### Crystals of the CsCl type compared by lattice parameter a and density

Take 11 crystals of the CsCl type. Their lattice parameter a and density, as listed below, were obtained from r2SCAN+rVV10 calculations in VASP 6.6.1. The mean atomic mass is not a calculated result. It follows directly from the formula.

| crystal | mean atomic mass (u) | a (Å) | density (g/cm³) |
|---|---|---|---|
| HfN | 96.25 | 2.790 | 14.7 |
| LaN | 76.46 | 3.154 | 8.1 |
| BBi | 109.89 | 3.359 | 9.6 |
| CaSe | 59.52 | 3.625 | 4.2 |
| CuI | 95.22 | 3.626 | 6.6 |
| CdTe | 120.00 | 3.743 | 7.6 |
| PbSe | 143.09 | 3.747 | 9.0 |
| LaAg | 123.39 | 3.792 | 7.5 |
| TlCl | 119.91 | 3.797 | 7.3 |
| SnTe | 123.16 | 3.823 | 7.3 |
| TlBr | 142.14 | 3.953 | 7.6 |

In the table, TlBr has the largest lattice parameter a. That value is 3.953 Å. At the other end sits HfN, with 2.790 Å. Put the mean atomic mass next to the lattice parameter a. Where the mean atomic mass is higher, the lattice parameter a is mostly larger as well. Compare HfN with CaSe. The mean atomic mass is 96.25 u for HfN and 59.52 u for CaSe. The lattice parameter a is 2.790 Å for HfN and 3.625 Å for CaSe. So here the trend breaks, since the lattice parameter a of HfN is smaller.